## Palladium interstitials in crystals that contain palladium: maximum shift of a host atom and defect formation energy

In the following table, 9 palladium interstitials in crystals that contain palladium are compared by their maximum shift of a host atom and defect formation energy. These values come from calculations with PET-OMat-S in UPET 0.3.1.

| crystal | crystal structure | defect | max. shift of a host atom (Å) | defect formation energy (eV) |
|---|---|---|---|---|
| EuAl9CoPd | P-6m2 | Pd interstitial, cell of 25 atoms | 0.62 | -0.572 |
| LaPd3 | Cu3Au type | Pd interstitial, cell of 33 atoms | 0.52 | 0.111 |
| NiPdSi2 | P2_1/m | Pd interstitial, cell of 33 atoms | 2.41 | 0.123 |
| TiPd5Si | P4/mmm | Pd interstitial, cell of 29 atoms | 0.16 | 1.476 |
| PdPtSi2 | P2_1/m | Pd interstitial, −3% biaxial strain in the (010) plane, cell of 33 atoms | 0.47 | 1.977 |
| PdSi | Pnma | Pd interstitial, cell of 33 atoms | 0.30 | 2.024 |
| PdAs2 | Pa-3 | Pd interstitial, cell of 25 atoms | 1.05 | 2.536 |
| Pd | fcc | Pd interstitial, cell of 28 atoms | 0.38 | 5.291 |
| Au2Pd | I4/mmm | Pd interstitial, cell of 28 atoms | 1.12 | 5.461 |

No clear tendency links the maximum shift of a host atom to the defect formation energy in these results. Among these crystals, the defect formation energy is highest for the Pd interstitial in Au2Pd (5.461 eV) and lowest for the Pd interstitial in EuAl9CoPd (-0.572 eV).